# Computed ionisation energy, band gap and electron affinity of films with (010) faces

This table gives the ionisation energy, band gap and electron affinity of 8 films with (010) faces. Every value was computed with SCAN using GPAW. Before the calculations, each structure was relaxed with PBEsol.

| crystal | crystal structure | film | ionisation energy (eV) | band gap (eV) | electron affinity (eV) |
|---|---|---|---|---|---|
| AlH3(010) | Pnnm | 11.0 Å | 6.6 | 3.4 | 3.2 |
| Li5BrCl4(010) | Immm | 10.3 Å | 6.5 | 5.7 | 0.8 |
| Sr2Ca2H7Br(010) | – | 14 Å, Br at the surface | 6.1 | 3.6 | 2.5 |
| NaAgH2F4(010) | C2/m | 8.8 Å | 6.0 | 3.1 | 2.9 |
| Al3Ga2As3P2(010) | Cm | 4.0 Å | 5.9 | 2.1 | 3.7 |
| Al3As2P(010) | Cc | 17.9 Å | 5.7 | 1.2 | 4.5 |
| AlGaB2N4(010) | Cm | 7.1 Å | 5.5 | 2.4 | 3.1 |
| Si3Ge4C(010) | Cm | 9.4 Å | 5.0 | 0.3 | 4.7 |

As a rule, though not always, the entries with a larger electron affinity show a smaller band gap. Consider AlH3(010) and NaAgH2F4(010). Although the electron affinity of AlH3(010) is larger (3.2 eV against 2.9 eV), its band gap is larger: 3.4 eV against 3.1 eV. Among all entries, Si3Ge4C(010) shows the largest electron affinity (4.7 eV) and Li5BrCl4(010) the smallest (0.8 eV).